# Densities of states near the Fermi level of crystals of space group P3m1

The workflow computed densities of states near the Fermi level for 9 crystals of space group P3m1. It used PBE as the method and GPAW 26.7.0 as the program. The results are collected in the following table. Before these calculations, the structures had been relaxed with r2SCAN. The mean atomic mass is fixed by the composition. The calculations play no part in it.

```
crystal     mean atomic mass (u)  DOS within 0.2 eV of the Fermi level (states/eV per atom)
Hf2WSiC4                   77.12                                                       0.41
NbMoCN                     53.72                                                       0.38
ZrHfTiS6                   56.66                                                       0.35
Hf3TiAl2C2                 82.67                                                       0.32
ZrTaNb2N4                  64.25                                                       0.21
SiGeC                      37.58                                                       0.18
Ge4SnPb                   102.74                                                       0.12
SiGe5Sn2                   78.58                                                       0.09
Si4GeC                     32.83                                                       0.05
```

Of all crystals in the table, Hf2WSiC4 has the highest density of states near the Fermi level, with 0.41 states/eV per atom. Si4GeC has the lowest, with 0.05 states/eV per atom. No clear tendency links the mean atomic mass to the density of states near the Fermi level in these data.